### Calculated elastic constant C33, bulk modulus and effective hole mass of crystals of space group P-4m2 that contain carbon

For 7 crystals of space group P-4m2 that contain carbon, the elastic constant C33, bulk modulus and effective hole mass were computed with PBEsol. The program used was VASP 6.6.1. The table summarises the results.

```
crystal  C33 (GPa)  bulk modulus (GPa)  hole mass (mₑ)
GePbC2       222.9               135.5             0.1
GeSiC2       351.0               203.7             0.4
SiC3         680.8               289.2             0.4
Al2CS        188.5               118.0             0.5
TiSnC2       199.4               149.0             0.6
TiSi3C4      342.9               204.5             0.7
Al2CO        160.2               155.8             0.7
```

In most cases, a crystal whose bulk modulus is higher also has an elastic constant C33 that is higher. Not every crystal fits this picture. For Al2CO the bulk modulus is 155.8 GPa, which is higher than the 135.5 GPa of GePbC2, but for GePbC2 the elastic constant C33 is 222.9 GPa, and that of Al2CO, 160.2 GPa, is lower.

Of the crystals in the table, SiC3 has the highest bulk modulus, 289.2 GPa, and Al2CS has the lowest, 118.0 GPa. It is useful to divide the table into two groups. For the 3 crystals that contain silicon, the mean bulk modulus is 232.5 GPa. For the other crystals it is 139.6 GPa.